The table below lists the surface energy, work function and net spin moment per atom of 15 films that contain europium. All values were calculated with PBE using VASP 6.6.1.

```
crystal,crystal structure,film,surface energy (J/m²),work function (eV),net moment per atom (μB)
EuCo2Si2(101),I4/mmm,10.9 Å,1.77,4.579,1.372
EuAl2Si2(11-20),P-3m1,6.3 Å,0.98,3.901,1.397
EuAl4(100),I4/mmm,4.3 Å,0.96,3.884,1.501
EuSnN2(11-20),P3m1,3.8 Å,0.63,3.020,1.633
Eu2O3(0001),P-3m1,6.0 Å,0.63,5.288,2.400
EuMg(110),CsCl type,11.3 Å,0.62,2.938,3.643
KEuAl2Au2(010),Cm,9.7 Å,0.57,3.180,1.179
EuMnO2(11-20),R-3m,3.4 Å,0.56,2.198,2.970
EuGe2(11-20),P6/mmm,6.6 Å,0.56,3.791,2.326
CaEu(11-20),WC type,11.7 Å,0.52,2.640,3.768
EuO(001),rock salt,5.1 Å,0.49,2.493,3.477
EuS(001),rock salt,5.8 Å,0.47,2.268,3.496
SrEuO2(110),P4/mmm,5.1 Å,0.42,2.161,1.715
EuCd2As2(0001),P-3m1,14.5 Å,0.41,3.321,1.394
Eu2TeS(110),P4/mmm,6.2 Å,0.29,3.004,3.500
```

Of all entries, the work function of Eu2O3(0001) is the largest, with 5.288 eV. The work function of SrEuO2(110) is the smallest, with 2.161 eV. Crystals with a higher surface energy tend to have a larger work function as well. Comparison of EuMnO2(11-20) with EuCd2As2(0001) shows a departure from this pattern. The surface energy of EuMnO2(11-20) is higher (0.56 J/m² compared with 0.41 J/m²), whereas its work function is smaller (2.198 eV compared with 3.321 eV). For Eu2O3(0001) and EuMg(110) the surface energy is practically the same, 0.63 J/m² against 0.62 J/m². The work function, however, is 5.288 eV in the one case and 2.938 eV in the other.